**Crystals that contain sulfur and their density, band gap and mean nearest-neighbour distance**

For 11 crystals that contain sulfur we ran MS2 calculations in GPAW 26.7.0. The table shows the resulting density, band gap and mean nearest-neighbour distance. We list the mean atomic mass for reference. It is obtained from the formula alone.

```
crystal     structure  density (g/cm³)  band gap (eV)  mean atomic mass (u)  mean nearest-neighbour distance (Å)
SrS         rock salt              3.6          2.926                 59.84                               3.0159
Rb2S     antifluorite              2.9          2.422                 67.67                               3.3568
MgIn2S4        spinel              4.1          2.259                 54.60                               2.5099
ZnIn2S4        spinel              4.7          1.801                 60.47                               2.4443
MgHgS2          P-4m2              4.9          1.481                 72.25                               2.4803
CuInS2          P-4m2              4.7          0.166                 60.62                               2.3598
Cu2S     antifluorite              6.3          0.000                 53.05                               2.3904
ZnS         rock salt              5.0          0.000                 48.72                               2.5238
WS            WC type             12.6          0.000                107.95                               2.4828
Ag2S     antifluorite              7.0          0.000                 82.60                               2.6665
VS            WC type              5.2          0.000                 41.50                               2.3839
```

On the whole, a higher density goes with a smaller band gap in this table. Expect some exceptions. Compare SrS with Rb2S: SrS has a higher density (3.6 g/cm³ versus 2.9 g/cm³), and still its band gap of 2.926 eV is larger than the 2.422 eV of Rb2S.